Table of maximum gap near the Fermi level and defect formation energy for point defects in crystals that contain cadmium

Each of the 9 point defects in crystals that contain cadmium in the table was calculated with r2SCAN in VASP 6.6.1, and the columns give the resulting maximum gap near the Fermi level and defect formation energy.

```
crystal	crystal structure	defect	max. gap near the Fermi level (eV)	defect formation energy (eV)
Cd4Hg2Se3S3	P3m1	Se-on-S antisite (next to 1 Cd and 3 Hg), cell of 36 atoms	0.410	-0.04
Zn3Cd3SeS5	Cm	Se interstitial, cell of 25 atoms	1.552	1.65
Zn2Cd5Se6S	R3m	Cd-on-Zn antisite (site 2 of 2), cell of 42 atoms	1.127	0.03
Zn7CdS8	P3m1	S vacancy (site 8 of 8), cell of 47 atoms	1.873	3.60
Zn2CdTe2S	Cm	Te vacancy (next to 1 Cd and 3 Zn), cell of 35 atoms	1.492	3.07
Zn3CdO4	P3m1	Zn-on-Cd antisite (site 2 of 2), cell of 48 atoms	0.569	-1.33
ZnCd5Te3Se3	Cm	Se-on-Te antisite (next to 3 Cd and 1 Zn), cell of 36 atoms	0.868	-0.45
MgCdS2	R-3m	Mg vacancy, cell of 27 atoms	2.219	5.47
CaCdSi2O6	C2/c	Cd-on-Ca antisite, cell of 40 atoms	3.834	4.61
```

The maximum gap near the Fermi level generally follows the defect formation energy: a higher defect formation energy mostly comes with a larger maximum gap near the Fermi level. The tendency does not hold for the Se-on-S antisite in Cd4Hg2Se3S3 and the Zn-on-Cd antisite in Zn3CdO4. With −0.04 eV against −1.33 eV, the Se-on-S antisite in Cd4Hg2Se3S3 leads in defect formation energy, while its maximum gap near the Fermi level of 0.410 eV is smaller than the 0.569 eV of the Zn-on-Cd antisite in Zn3CdO4. Of all entries, the Cd-on-Ca antisite in CaCdSi2O6 has the largest maximum gap near the Fermi level, 3.834 eV, and the Se-on-S antisite in Cd4Hg2Se3S3 the smallest, 0.410 eV. The mean maximum gap near the Fermi level is 0.989 eV among the 4 crystals that contain selenium and 1.997 eV among the others. The energies listed are for neutral defects, where atoms are exchanged with the pure elements.